**The band gap and minimum optical phonon frequency of crystals of space group R-3m that contain sulfur**

For 7 crystals of space group R-3m that contain sulfur, we calculated the band gap and minimum optical phonon frequency with r2SCAN, using VASP. The results are collected in the table that follows.

| crystal | band gap (eV) | min. optical phonon at Γ (cm⁻¹) |
|---|---|---|
| MgHgS2 | 1.874 | 82.2 |
| TlBiS2 | 0.727 | 38.9 |
| YTlS2 | 1.782 | 47.2 |
| RbYS2 | 2.736 | 78.1 |
| KLuS2 | 2.711 | 106.8 |
| RbLaS2 | 2.999 | 67.8 |
| TlSbS2 | 0.342 | -29.2 |

Crystals with a higher minimum optical phonon frequency tend to have a larger band gap as well. Compare MgHgS2 and RbLaS2: the minimum optical phonon frequency is higher for MgHgS2 (82.2 cm⁻¹, against 67.8 cm⁻¹), while the band gap is smaller (1.874 eV, against 2.999 eV). The band gap ranges from 0.342 eV for TlSbS2 up to 2.999 eV for RbLaS2. The 3 crystals that contain thallium have a mean band gap of 0.950 eV, while the rest average 2.580 eV.

In the table of phonon frequencies, a negative number marks an imaginary frequency. Such a value means that the structure is not stable in the form shown.